## Table of band gap, mean nearest-neighbour distance and formation energy for crystals of three elements

Listed below are 15 crystals of three elements with their band gap, mean nearest-neighbour distance and formation energy, as obtained from r2SCAN+rVV10 calculations in the unnamed plane-wave code.

```json
[
  {"crystal": "Ge2SnO6 (C222)", "band gap (eV)": 3.28, "mean nearest-neighbour distance (Å)": 1.7489, "formation energy (eV/atom)": -1.597},
  {"crystal": "CoPdO2 (R-3m)", "band gap (eV)": 0.00, "mean nearest-neighbour distance (Å)": 1.9139, "formation energy (eV/atom)": -1.122},
  {"crystal": "Ca2PtO4 (Pbam)", "band gap (eV)": 1.39, "mean nearest-neighbour distance (Å)": 2.1153, "formation energy (eV/atom)": -2.263},
  {"crystal": "CdPbI4 (P3m1)", "band gap (eV)": 2.30, "mean nearest-neighbour distance (Å)": 3.1172, "formation energy (eV/atom)": -0.982},
  {"crystal": "Al6AsN5 (R32)", "band gap (eV)": 1.05, "mean nearest-neighbour distance (Å)": 1.8574, "formation energy (eV/atom)": -0.821},
  {"crystal": "Pb3TeS2 (Cmmm)", "band gap (eV)": 0.40, "mean nearest-neighbour distance (Å)": 3.0109, "formation energy (eV/atom)": -0.583},
  {"crystal": "Ti2NiW (P4/mmm)", "band gap (eV)": 0.00, "mean nearest-neighbour distance (Å)": 2.6561, "formation energy (eV/atom)": -0.187},
  {"crystal": "Zr3SnS8 (P-3m1)", "band gap (eV)": 0.00, "mean nearest-neighbour distance (Å)": 2.5715, "formation energy (eV/atom)": -1.508},
  {"crystal": "MnWO4 (P2/c)", "band gap (eV)": 1.34, "mean nearest-neighbour distance (Å)": 1.8816, "formation energy (eV/atom)": -2.346},
  {"crystal": "HfPdTe4 (P2/m)", "band gap (eV)": 0.00, "mean nearest-neighbour distance (Å)": 2.7680, "formation energy (eV/atom)": -0.556},
  {"crystal": "Hf3TiN4 (Pmmm)", "band gap (eV)": 0.00, "mean nearest-neighbour distance (Å)": 2.2120, "formation energy (eV/atom)": -1.970},
  {"crystal": "Zn4Se3S (Pm-3m)", "band gap (eV)": 0.00, "mean nearest-neighbour distance (Å)": 2.6169, "formation energy (eV/atom)": -0.578},
  {"crystal": "CaBe3O4 (I-42m)", "band gap (eV)": 5.73, "mean nearest-neighbour distance (Å)": 1.7322, "formation energy (eV/atom)": -2.777},
  {"crystal": "GaInS2 (P6_3mc)", "band gap (eV)": 1.48, "mean nearest-neighbour distance (Å)": 2.4293, "formation energy (eV/atom)": -0.756},
  {"crystal": "In2NiF4 (I4/mmm)", "band gap (eV)": 2.12, "mean nearest-neighbour distance (Å)": 2.2218, "formation energy (eV/atom)": -1.940}
]
```

At the upper end of the range of formation energy lies Ti2NiW with −0.187 eV/atom. At the lower end lies CaBe3O4 with −2.777 eV/atom. Crystals with a larger mean nearest-neighbour distance tend to have a higher formation energy as well.

Against this tendency, the formation energy of In2NiF4 (−1.940 eV/atom) is lower than that of Al6AsN5 (−0.821 eV/atom), even though the mean nearest-neighbour distance of In2NiF4 (2.2218 Å) is larger than that of Al6AsN5 (1.8574 Å). The mean nearest-neighbour distance of Ge2SnO6 is 1.7489 Å and that of CaBe3O4 is 1.7322 Å, so the two are close in this respect. Their formation energy, however, is −1.597 eV/atom and −2.777 eV/atom respectively.